The following table gathers 18 crystals of space group F-43m, together with their densities as calculated at the LDA level in GPAW. Unlike the other columns, the mean atomic mass was not calculated but simply follows from the formula of each crystal. Because LDA usually gives volumes slightly smaller than measured ones, the densities it yields are slightly too high.

| crystal | mean atomic mass (u) | density (g/cm³) |
|---|---|---|
| ScHfGaAu | 122.53 | 11.2 |
| TaMnAlRu | 90.98 | 11.3 |
| HfAl2Ru | 83.38 | 9.2 |
| Li2InAu | 81.42 | 8.4 |
| ZrNi4Cu | 64.92 | 9.1 |
| ZrAl2Ru | 61.56 | 6.7 |
| Li2AlPt | 58.99 | 7.5 |
| NbMnAlCo | 58.44 | 7.8 |
| BaSrTaAlO6 | 52.89 | 7.4 |
| CsKWF6 | 52.20 | 5.2 |
| TiAl2Ru | 50.73 | 6.1 |
| Li2CuSb | 49.80 | 5.6 |
| BaSrZnMoO6 | 48.23 | 6.5 |
| Zn4WO7 | 46.45 | 6.2 |
| Zn4TeO7 | 41.76 | 5.6 |
| CaLaTiAlO6 | 34.98 | 5.4 |
| MgSc4ZnO8 | 28.39 | 4.1 |
| K2GaBO4 | 27.84 | 3.4 |

On the whole, the density rises along with the mean atomic mass: where the mean atomic mass is higher, the density is usually higher too. Contrary to this tendency, CsKWF6 has a higher mean atomic mass than Zn4WO7 (52.20 u against 46.45 u), while its density is lower (5.2 g/cm³ against 6.2 g/cm³).

Why is CsKWF6 less dense than Zn4WO7 despite its heavier atoms? Its atoms each take up 16.8 Å³, whereas those of Zn4WO7 need only 12.4 Å³, and since density equals mean atomic mass over volume per atom, that is what decides the comparison. Consider the series TiAl2Ru 6.1 g/cm³, ZrAl2Ru 6.7 g/cm³, HfAl2Ru 9.2 g/cm³, in which a single element is replaced by the next one down its group. The density grows at each step.